# Computed density, elastic constant C13 and elastic constant C33 for a set of crystals of space group P3m1

Listed below are 9 crystals of space group P3m1 with their density, elastic constant C13 and elastic constant C33. All values were computed with SevenNet-0 using SevenNet.

\begin{tabular}{lrrr}
\hline
crystal & density (g/cm³) & C13 (GPa) & C33 (GPa) \\
\hline
RhIr2Mo & 16.37 & 229 & 410.63 \\
VMo7N8 & 8.57 & 247 & 672.02 \\
NiCuSn & 7.83 & 113 & 197.78 \\
TiNbCrN3 & 6.58 & 117 & 158.87 \\
MnCdTe2 & 5.12 & 27 & 54.64 \\
Si3Sn2C5 & 4.94 & 94 & 343.28 \\
YScN2 & 4.30 & 79 & 179.20 \\
Mg2ZnCd3Se2S4 & 4.02 & 35 & 86.49 \\
ZrSi5C6 & 3.69 & 111 & 390.93 \\
\hline
\end{tabular}

The elastic constant C13 ranges from 27 GPa for MnCdTe2 to 247 GPa for VMo7N8. Crystals with a higher elastic constant C33 tend to have a higher elastic constant C13 as well. Compare Si3Sn2C5 and TiNbCrN3. The elastic constant C33 is higher for Si3Sn2C5 (343.28 GPa) than for TiNbCrN3 (158.87 GPa), while the elastic constant C13 is lower for Si3Sn2C5 (94 GPa) than for TiNbCrN3 (117 GPa).